# Table of crystals of space group R3 that contain oxygen with their computed formation energy and lattice parameter a

For 9 crystals of space group R3 that contain oxygen we calculated the formation energy and lattice parameter a with SevenNet-0+D3(BJ) in SevenNet, and the table collects the results. The mean atomic mass is just the formula's atomic masses averaged, so it is not an output of the calculations.

| crystal | formation energy (eV/atom) | mean atomic mass (u) | a (Å) |
|---|---|---|---|
| Mg2SiGeO6 | −2.55 | 25 | 4.8755 |
| Sc3GaO6 | −3.21 | 30 | 5.2614 |
| KNaNb2O6 | −2.47 | 34 | 5.4436 |
| ZnCdSiGeO6 | −1.87 | 37 | 4.9850 |
| Li2TaNbO6 | −2.67 | 38 | 5.1526 |
| YGa2BiO6 | −2.20 | 53 | 5.4943 |
| LiTa2AgO6 | −2.39 | 57 | 5.3876 |
| LaScBi2O6 | −2.43 | 70 | 6.0068 |
| ZrPbBi2O6 | −1.85 | 81 | 5.9717 |

In general, a higher mean atomic mass comes with a higher formation energy in this table, with some exceptions. LaScBi2O6 and ZnCdSiGeO6 go against the trend. LaScBi2O6 has the higher mean atomic mass of the two (70 u versus 37 u), but its formation energy of −2.43 eV/atom is lower than the −1.87 eV/atom we get for ZnCdSiGeO6.

There is a further exception when you compare Li2TaNbO6 with KNaNb2O6. The mean atomic mass of Li2TaNbO6 is higher (38 u versus 34 u). Its formation energy is nevertheless lower, −2.67 eV/atom against −2.47 eV/atom for KNaNb2O6. For the 3 crystals that contain bismuth, the formation energy averages −2.16 eV/atom, compared with −2.53 eV/atom for the remaining ones.